The table below lists the distance to the site's neighbours and change in volume per atom of 9 point defects in crystals that contain titanium, all calculated with SevenNet-l3i5 in SevenNet.

```
crystal,crystal structure,defect,mean distance to neighbours (Å),change in volume (%)
Sr2TiTaO6,P4/mmm,"Na-doped, cell of 40 atoms",2.88,-0.895
TiAl2,I4_1/amd,"Si-doped, cell of 24 atoms",2.82,-1.048
HfTi3Si4,Pm,6.25% As,2.64,0.497
Ti2FeCo,P4/mmm,25% Mn,2.55,0.268
Ba2TiSnO6,P4mm,"Cl-doped, cell of 40 atoms",2.46,5.640
TiN,rock salt,"Se-doped, cell of 32 atoms",2.37,4.644
HfTiN2,P4/mmm,"C-doped, cell of 32 atoms",2.20,0.508
TiIrO4,Cmmm,6.25% N,2.01,1.009
CaTiGeO5,C2/c,"Ga-doped, cell of 32 atoms",1.85,0.648
```

The distance to the site's neighbours spans the range from 1.85 Å for Ga-doped CaTiGeO5 to 2.88 Å for Na-doped Sr2TiTaO6. Where the distance to the site's neighbours is larger, the change in volume per atom is usually smaller. The comparison of Cl-doped Ba2TiSnO6 with Ga-doped CaTiGeO5 goes against the trend. With 2.46 Å to 1.85 Å, Cl-doped Ba2TiSnO6 has the larger distance to the site's neighbours, but with 5.640 % to 0.648 %, its change in volume per atom is the larger of the two.